**Table of surface energy, maximum atomic spin moment and density of states near the Fermi level for films with (110) faces**

Using PBEsol as implemented in GPAW, the surface energy, maximum atomic spin moment and density of states near the Fermi level of 8 films with (110) faces were calculated. The results are shown below.

| crystal | crystal structure | film | surface energy (J/m²) | max. spin moment of an atom (μB) | DOS within 0.2 eV of the Fermi level (states/eV per atom) |
|---|---|---|---|---|---|
| MnAu4(110) | I4/m | 13.7 Å | 1.404 | 3.9 | 0.386 |
| ZrCrN2(110) | P4/mmm | 4.4 Å | 1.337 | 2.1 | 0.460 |
| MnPd(110) | CsCl type | 8.7 Å | 1.582 | 3.9 | 0.565 |
| FeCo(110) | CsCl type | 11.9 Å | 2.648 | 2.8 | 0.658 |
| HfCoIrSi2(110) | Cmme | 7.1 Å | 2.258 | 0.0 | 0.683 |
| AlCo2Rh(110) | Pmmm | 4.2 Å | 1.831 | 1.6 | 1.024 |
| Co(110) | fcc | 7.4 Å | 2.896 | 1.8 | 1.052 |
| TiNi2W(110) | P4/mmm | 3.7 Å | 2.443 | 0.0 | 1.152 |

As a rule, though with some exceptions, the crystals with the larger maximum atomic spin moments have the lower densities of states near the Fermi level. Co(110) goes against this trend. Its maximum atomic spin moment is larger than that of HfCoIrSi2(110), 1.8 μB against 0.0 μB. Yet its density of states near the Fermi level is higher, 1.052 states/eV per atom against 0.683 states/eV per atom.